## Mean nearest-neighbour distance and density computed for a set of crystals of space group I4/mmm that contain arsenic

The table lists mean nearest-neighbour distance and density for 7 crystals of space group I4/mmm that contain arsenic, calculated with CHGNet 0.3.0 in the chgnet package. The mean atomic mass in the table comes from the formula of each crystal rather than from the calculations.

```
crystal   mean nearest-neighbour distance (Å)  density (g/cm³)  mean atomic mass (u)
KFe2As2                                  2.54            4.915                    60
CaFe2As2                                 2.49            6.038                    60
BaMn2As2                                 2.64            6.106                    79
CaCo2As2                                 2.50            6.188                    62
SrCo2As2                                 2.52            6.368                    71
BaCo2As2                                 2.55            6.752                    81
BaRu2As2                                 2.65            7.413                    98
```

Among these crystals, BaRu2As2 has the largest mean nearest-neighbour distance, 2.65 Å, and CaFe2As2 has the smallest, 2.49 Å. There is a general tendency for a larger mean nearest-neighbour distance to go with a higher mean atomic mass. A departure from this pattern is seen for KFe2As2 and CaCo2As2. Their mean nearest-neighbour distances are 2.54 Å and 2.50 Å, so KFe2As2 has the larger mean nearest-neighbour distance, but the mean atomic masses are 60 u and 62 u, so the mean atomic mass of KFe2As2 is lower. The series CaCo2As2 2.50 Å, SrCo2As2 2.52 Å, BaCo2As2 2.55 Å differs in a single element, taken from successive rows of one group, and its mean nearest-neighbour distance grows with every step.